### Table of density and volume per atom: crystals that contain holmium

For this sheet I ran SevenNet-l3i5 calculations in SevenNet on 11 crystals that contain holmium. The table gives the resulting density and volume per atom. The column of mean atomic mass needs no calculation, since the formula determines it.

| crystal | structure | mean atomic mass (u) | density (g/cm³) | volume per atom (Å³) |
|---|---|---|---|---|
| HoPtBi | P4_2/mmc | 190 | 11.93 | 26.4 |
| Ho3YN4 | Pm-3m | 80 | 9.09 | 14.6 |
| Ho3ScN4 | Pm-3m | 74 | 8.93 | 13.9 |
| Ho2ZnPd | P4/mmm | 125 | 9.47 | 22.0 |
| LaHo3N4 | Pm-3m | 86 | 9.16 | 15.6 |
| HoBi | rock salt | 187 | 9.86 | 31.5 |
| HoAs | rock salt | 120 | 8.16 | 24.4 |
| Cs3HoBr6 | Fm-3m | 104 | 3.63 | 47.7 |
| HoSb | rock salt | 143 | 8.07 | 29.5 |
| HoP | rock salt | 98 | 7.25 | 22.4 |
| HoPtBi | half-Heusler | 190 | 12.41 | 25.4 |

In most cases, the crystal with the higher mean atomic mass also has the larger volume per atom. One counterexample is HoPtBi (half-Heusler) compared with Cs3HoBr6. Its mean atomic mass is higher (190 u versus 104 u), while its volume per atom is smaller (25.4 Å³ versus 47.7 Å³). In this table Cs3HoBr6 has the largest volume per atom, 47.7 Å³, and Ho3ScN4 the smallest, 13.9 Å³.